## Computed density and minimum direct gap of crystals that contain gallium

The table below holds calculated values of density and minimum direct gap for 10 crystals that contain gallium. All of them come from SG4 runs in VASP 6.6.1.

| crystal | structure | density (g/cm³) | minimum direct gap (eV) |
|---|---|---|---|
| Ga3InAs4 | P-43m | 5.421 | 0.2 |
| Ga3CuP2Te2 | P-4m2 | 5.297 | 0.3 |
| Ga3CuP2S2 | P-4m2 | 4.333 | 0.8 |
| Al2Ga3As5 | Imm2 | 4.677 | 1.0 |
| AlGaAsP | R3m | 3.940 | 1.2 |
| Ga3InP4 | P-43m | 4.385 | 1.2 |
| Ba2GaIn3O8 | P3 | 5.319 | 1.6 |
| AlGa3P4 | R3m | 3.727 | 1.8 |
| Ga3AlN4 | R3m | 5.470 | 2.1 |
| Ba2Al3GaO8 | P3 | 4.372 | 4.0 |

Knowing the density tells us little about the minimum direct gap here. Ga3InP4 and Ba2Al3GaO8 have nearly the same density (4.385 g/cm³ and 4.372 g/cm³) but clearly different minimum direct gaps (1.2 eV and 4.0 eV).